## Elastic constant C11 and lattice parameter a for a set of crystals of space group P3m1 that contain nitrogen

Below are the elastic constant C11 and lattice parameter a of 7 crystals of space group P3m1 that contain nitrogen. The values come from PBEsol calculations done in VASP 6.6.1, not from measurement.

| crystal | C11 (GPa) | a (Å) |
|---|---|---|
| GaIn2As2N | 116.2 | 3.9259 |
| AlGa5As2N4 | 189.4 | 3.3985 |
| Al3AsN2 | 191.8 | 3.2681 |
| YScAlN3 | 371.9 | 3.1802 |
| HfNbCN | 556.9 | 3.0508 |
| TiVCN | 560.0 | 2.8435 |
| B3PN2 | 464.5 | 2.7631 |

- As a rule, the lattice parameter a tends to be smaller where the elastic constant C11 is higher.
- Against the tendency, the lattice parameter a of HfNbCN is larger than that of B3PN2 (3.0508 Å against 2.7631 Å), even though HfNbCN has the higher elastic constant C11 (556.9 GPa against 464.5 GPa).
- The highest elastic constant C11 belongs to TiVCN, at 560.0 GPa. The lowest belongs to GaIn2As2N, at 116.2 GPa.
- Averaged over the 3 crystals that contain arsenic, the elastic constant C11 is 165.8 GPa. For the rest it is 488.3 GPa.